## Crystals of two elements: minimum optical phonon frequency and elastic constant C33

The data set covers 9 crystals of two elements. For each of them the table gives the minimum optical phonon frequency and elastic constant C33, calculated with EAM in LAMMPS 22 Jul 2025.

| crystal | structure | min. optical phonon at Γ (cm⁻¹) | C33 (GPa) |
|---|---|---|---|
| TaW3 | R-3m | 103.5 | 470.90 |
| TaMo2 | I4/mmm | 152.9 | 370.94 |
| Pd2Pt3 | R-3m | 43.1 | 356.64 |
| TaCu2 | P6/mmm | -27.8 | 315.61 |
| NiPd | P3m1 | 48.5 | 260.52 |
| CoCu5 | P-3m1 | 53.8 | 237.93 |
| Fe3Co2 | I4/mmm | 169.5 | 224.24 |
| Ni7Au | P4/mmm | 102.8 | 217.07 |
| AuPd | P4/mmm | 107.8 | 200.12 |

Across this table, the elastic constant C33 shows no clear dependence on the minimum optical phonon frequency. TaW3 and Ni7Au have nearly the same minimum optical phonon frequency (103.5 cm⁻¹ and 102.8 cm⁻¹), but clearly different elastic constant C33: 470.90 GPa against 217.07 GPa.

If a phonon frequency below is negative, read it as imaginary. The structure is then not stable in this form.